In the table below are the elastic constant C33, lattice parameter a and formation energy of 9 crystals of space group I4/m that contain tellurium. These values were not taken from elsewhere but calculated by us with PET-OMat-S in UPET.

| crystal | C33 (GPa) | a (Å) | formation energy (eV/atom) |
|---|---|---|---|
| Ag4TeSe5 | 125 | 8.9342 | -0.04 |
| Ag4TeS5 | 131 | 8.5903 | 0.03 |
| In6TeSe2S12 | 74 | 7.4135 | -0.34 |
| In2Te5 | 55 | 8.3349 | -0.24 |
| Tl2Te5 | 45 | 8.3102 | -0.05 |
| In6Te2SeS12 | 71 | 7.5280 | -0.36 |
| Ba2CuTeSe6 | 54 | 6.7946 | -0.82 |
| B2Te5 | 97 | 8.0606 | 0.20 |
| Al2TeSe4 | 71 | 7.9284 | -0.62 |

Among these crystals, B2Te5 has the highest formation energy, at 0.20 eV/atom, while Ba2CuTeSe6 has the lowest, at -0.82 eV/atom. There is a general tendency for the lattice parameter a to be larger where the formation energy is higher, even if not every crystal follows it. This tendency does not hold everywhere. In6TeSe2S12 has a higher formation energy than Al2TeSe4 (-0.34 eV/atom against -0.62 eV/atom), yet its lattice parameter a of 7.4135 Å is smaller than the 7.9284 Å of Al2TeSe4. The mean formation energy of the 5 crystals that contain selenium is -0.44 eV/atom. The crystals that remain have a mean formation energy of -0.01 eV/atom.